What the table holds is the electron affinity, ionisation energy, minimum direct gap and mean nearest-neighbour distance of 11 single layers, and every value comes from a PBEsol calculation run in VASP.

```
crystal      electron affinity (eV)  ionisation energy (eV)  minimum direct gap (eV)  mean nearest-neighbour distance (Å)
CdBi2Te4                      4.428                   5.232                     1.10                                 3.02
Ge2Bi2Te5                     4.169                   5.021                     0.92                                 2.99
HgGeI4                        4.859                   5.825                     1.43                                 2.98
CdSe                          4.693                   5.084                     1.55                                 2.74
LiSbTeSe                      4.251                   4.497                     0.25                                 2.69
Zr2HfSe6                      5.152                   5.505                     1.14                                 2.66
CdS                           4.467                   5.234                     2.16                                 2.65
Hf2Sn2Se5S3                   5.165                   5.959                     1.17                                 2.60
CuBiCl4                       4.200                   4.967                     0.77                                 2.59
CaMg2Cl6                      2.692                   8.193                     5.50                                 2.52
BePTe3                        4.528                   4.863                     0.34                                 2.45
```

If we look down the mean nearest-neighbour distance column, CdBi2Te4 has the largest mean nearest-neighbour distance, 3.02 Å, while BePTe3 has the smallest mean nearest-neighbour distance, 2.45 Å. Here the mean nearest-neighbour distance doesn't say much about the ionisation energy, and the two don't line up in any clear way.